For 7 crystals of space group P-3m1, I calculated density, elastic constant C13, elastic constant C11 and elastic constant C44 with PBEsol in VASP, and the table collects them.

| crystal | density (g/cm³) | C13 (GPa) | C11 (GPa) | C44 (GPa) |
|---|---|---|---|---|
| BaMoP2O8 | 4.04 | 40.72 | 172 | 42.62 |
| CdPb2S3 | 7.31 | 52.87 | 99 | 33.92 |
| Sn3TeSe2 | 6.39 | 40.57 | 92 | 50.45 |
| BaLi2S2 | 3.26 | 28.63 | 68 | 32.13 |
| LiSbTe2 | 5.81 | 21.01 | 68 | 24.31 |
| CaSn2Sb2 | 5.59 | 14.88 | 60 | 12.42 |
| K2PdC2 | 2.95 | 11.06 | 39 | 5.87 |

For K2PdC2 the elastic constant C11 is 39 GPa, the lowest in the set, whereas BaMoP2O8 reaches 172 GPa, the highest. Crystals with a higher elastic constant C13 mostly have a higher elastic constant C11 as well, though not in every case. An exception shows up with CdPb2S3, whose elastic constant C13 of 52.87 GPa is higher than that of BaMoP2O8 (40.72 GPa). Its elastic constant C11, 99 GPa, is nonetheless lower than the 172 GPa of BaMoP2O8. The elastic constant C13 of BaMoP2O8 (40.72 GPa) is close to that of Sn3TeSe2 (40.57 GPa). Their elastic constant C11, however, is 172 GPa and 92 GPa respectively.